Minimum direct gap, mean nearest-neighbour distance and electron affinity of films with (11-20) faces: calculated values

This table contains 12 films with (11-20) faces. Their minimum direct gap, mean nearest-neighbour distance and electron affinity were computed in the unnamed plane-wave code with PBE.

| crystal | crystal structure | film | minimum direct gap (eV) | mean nearest-neighbour distance (Å) | electron affinity (eV) |
|---|---|---|---|---|---|
| Sr3Ca2PbCl12(11-20) | – | 8 Å, Ca at the surface | 4.02 | 2.90 | 2.147 |
| GaIn4Sb5(11-20) | R3m | 9.3 Å | 0.72 | 2.81 | 3.857 |
| GaInSb2(11-20) | R3m | 6.8 Å | 0.46 | 2.73 | 4.425 |
| NaBiS2(11-20) | R-3m | 16.3 Å | 1.62 | 2.71 | 3.314 |
| GaInSbP(11-20) | R3m | 6.4 Å | 0.35 | 2.54 | 4.640 |
| CdS(11-20) | wurtzite | 6.3 Å | 2.00 | 2.50 | 4.095 |
| Mg3HgSeS3(11-20) | P3m1 | 8.3 Å | 2.04 | 2.44 | 4.049 |
| Ga2SbP(11-20) | R3m | 4.1 Å | 1.62 | 2.40 | 3.745 |
| GaInBAs3(11-20) | P3m1 | 7.9 Å | 0.98 | 2.29 | 4.121 |
| MgZnO2(11-20) | P3m1 | 8.2 Å | 2.10 | 1.94 | 3.613 |
| Zn3GeO4(11-20) | R3m | 8.5 Å | 1.15 | 1.91 | 4.537 |
| InCuO2(11-20) | P6_3/mmc | 6.7 Å | 0.30 | 1.91 | 4.462 |

Where the electron affinity is larger, the minimum direct gap is mostly smaller. Against the trend, a larger electron affinity is found for Mg3HgSeS3(11-20) than for NaBiS2(11-20) (4.049 eV and 3.314 eV), whereas the minimum direct gap of Mg3HgSeS3(11-20) is larger: 2.04 eV, compared with 1.62 eV. Among the crystals, 5 contain indium. Their mean electron affinity is 4.301 eV, against 3.643 eV for the remainder.